# Overview of densities of states near the Fermi level in crystals that contain boron

For 10 crystals that contain boron, we calculated the densities of states near the Fermi level with r2SCAN+rVV10 in VASP, and the results are collected below. Before these calculations, all structures had been relaxed using PBEsol. No calculation is needed for the mean atomic mass, which is fixed by the chemical formula.

```
crystal    structure  DOS within 0.2 eV of the Fermi level (states/eV per atom)  mean atomic mass (u)
CrMoB8          C2/m                                                       0.09                    23
CrB         I4_1/amd                                                       0.48                    31
FeNiB2          Amm2                                                       0.27                    34
Fe2B          I4/mcm                                                       0.49                    41
RuB2        P6_3/mmc                                                       0.33                    41
FeCoB           Fmmm                                                       0.54                    42
AlBSbN           R3m                                                       0.13                    43
LaNi2B2C      I4/mmm                                                       0.35                    48
HfTiB2        Pmc2_1                                                       0.44                    62
GaIn2BTe6      P-6m2                                                       0.35                   108
```

FeCoB has the highest density of states near the Fermi level in the table, at 0.54 states/eV per atom, while CrMoB8 has the lowest density of states near the Fermi level, at 0.09 states/eV per atom. Set against each other, the mean atomic mass and the density of states near the Fermi level of these crystals show no clear connection.